Point defects in crystals that contain calcium: change in volume per atom and distance to the site's neighbours

For 7 point defects in crystals that contain calcium, the table gives change in volume per atom and distance to the site's neighbours as calculated with LDA in SIESTA.

| crystal | crystal structure | defect | change in volume (%) | mean distance to neighbours (Å) |
|---|---|---|---|---|
| CaLiCu4 | Cmmm | 16.7% Zr, +0.5% biaxial strain in the (100) plane | -0.55 | 3.09 |
| NaCaBO3 | C2/c | 5.56% Cl | 10.40 | 1.93 |
| CaMg2Bi2 | P-3m1 | Sn-doped, cell of 30 atoms | -0.58 | 2.97 |
| Ca2Sc2P2C | P-6m2 | 25% Ge | 1.51 | 2.97 |
| Ca2Cd6SiGe | P4mm | 16.7% In | 1.50 | 2.92 |
| CaMg5Te6 | Cm | 10% Ga | 0.10 | 2.82 |
| CaSi2 | R-3m | 25% Al | 5.33 | 2.35 |

As a rule, where the change in volume per atom is larger, the distance to the site's neighbours is smaller. Exceptions exist. For Ca2Sc2P2C with 25% Ge, the change in volume per atom is 1.51 % and the distance to the site's neighbours 2.97 Å, for CaMg5Te6 with 10% Ga they are 0.10 % and 2.82 Å, so the change in volume per atom of Ca2Sc2P2C with 25% Ge is larger while its distance to the site's neighbours is larger.